## Results for crystals that contain selenium: effective electron mass, transverse speed of sound and effective hole mass

This report covers 15 crystals that contain selenium. For each of them I calculated the effective electron mass, transverse speed of sound and effective hole mass with LDA in SIESTA 5.4.2, and the table gives the values.

| crystal | electron mass (mₑ) | transverse speed of sound (km/s) | hole mass (mₑ) |
|---|---|---|---|
| MgSe (rock salt) | 0.28 | 3.32 | 0.336 |
| CaMgSe2 (P4/mmm) | 0.26 | 3.08 | 0.304 |
| GaCuSeS (Cc) | 0.10 | 2.53 | 0.259 |
| CaPbSe2 (R-3m) | 0.19 | 2.28 | 0.241 |
| Mg5TeSe4 (I-4m2) | 0.18 | 2.15 | 0.694 |
| SrPbSe2 (R-3m) | 0.20 | 2.13 | 0.283 |
| MgZnSe2 (Pmc2_1) | 0.14 | 2.11 | 0.378 |
| MgPbTeSe (R3m) | 0.21 | 2.07 | 0.256 |
| Zn3Te2Se (Imm2) | 0.08 | 2.06 | 0.194 |
| MgZnSe2 (P3m1) | 0.13 | 2.05 | 0.357 |
| ZnCd3Se4 (Cm) | 0.06 | 1.73 | 0.163 |
| Cd5Se4S (R3m) | 0.06 | 1.68 | 0.167 |
| CdSe (zinc blende) | 0.05 | 1.66 | 0.133 |
| NaAl2AgSe4 (I-4) | 0.17 | 1.60 | 1.311 |
| MgCdHgSe3 (P3m1) | 0.04 | 1.50 | 0.102 |

As far as I can see, the effective electron mass tends to follow the transverse speed of sound: where the transverse speed of sound is higher, the effective electron mass is usually larger too. The trend does not hold for GaCuSeS and MgPbTeSe. Although the transverse speed of sound of GaCuSeS is higher (2.53 km/s compared with 2.07 km/s), its effective electron mass of 0.10 mₑ is smaller than the 0.21 mₑ of MgPbTeSe.

I also found Zn3Te2Se and NaAl2AgSe4 to go against the trend. The transverse speed of sound of Zn3Te2Se is higher, at 2.06 km/s compared with 1.60 km/s for NaAl2AgSe4, but its effective electron mass is smaller, at 0.08 mₑ against 0.17 mₑ. MgSe comes out with the highest transverse speed of sound in the table, 3.32 km/s, while the lowest transverse speed of sound, 1.50 km/s, belongs to MgCdHgSe3. The 4 crystals that contain cadmium have a mean transverse speed of sound of 1.64 km/s, while the others average 2.31 km/s. The transverse speed of sound of MgPbTeSe, 2.07 km/s, is close to that of Zn3Te2Se, 2.06 km/s. The effective electron mass is not, since I get 0.21 mₑ and 0.08 mₑ.